Using r2SCAN as implemented in VASP 6.6.1, we computed the maximum gap near the Fermi level and change in volume per atom of 15 point defects in crystals that contain germanium, and the table shows them side by side.

```
crystal      crystal structure                      defect  max. gap near the Fermi level (eV)  change in volume (%)
SiGe3O8                   Pmmm  Ga-doped, cell of 36 atoms                                3.20                   0.9
Si3Ge5Sn2                   C2                       20% C                                0.51                 -12.0
GeO2                    P3_121                    16.7% Ga                                3.07                  -0.1
GeSiC2                   P-4m2  In-doped, cell of 32 atoms                                1.64                   2.2
Si7Ge                     Amm2  Bi-doped, cell of 32 atoms                                0.35                   1.8
Si5GeN8                    I-4                      20% Al                                3.50                   3.1
Si3Ge3N8                    R3  Sb-doped, cell of 28 atoms                                1.41                   3.4
SiGe7                      R3m  Al-doped, cell of 32 atoms                                0.36                   0.3
Si6GeC5                   P31m  Pb-doped, cell of 36 atoms                                1.52                   3.0
RbKAl2Ge2O8                 P3                     4.17% H                                3.00                   1.4
Si9Ge                      I-4  Sb-doped, cell of 30 atoms                                0.72                   1.7
Si5Ge3                   P-43m                       5% In                                0.60                   1.9
ZnCdSiGeO6                  R3  Cu-doped, cell of 40 atoms                                2.19                  -2.0
GeSnO4                 P-42_1m  In-doped, cell of 24 atoms                                1.90                   1.4
SiGe5C6                   P31m                    6.67% Al                                0.71                   0.1
```

No other crystal in the table reaches the maximum gap near the Fermi level of Si5GeN8 with 20% Al, 3.50 eV, and none falls below that of Bi-doped Si7Ge, 0.35 eV. No clear link between change in volume per atom and maximum gap near the Fermi level emerges from these rows. Averaged over the 5 crystals that contain oxygen, the maximum gap near the Fermi level comes to 2.67 eV. For the others it is 1.13 eV.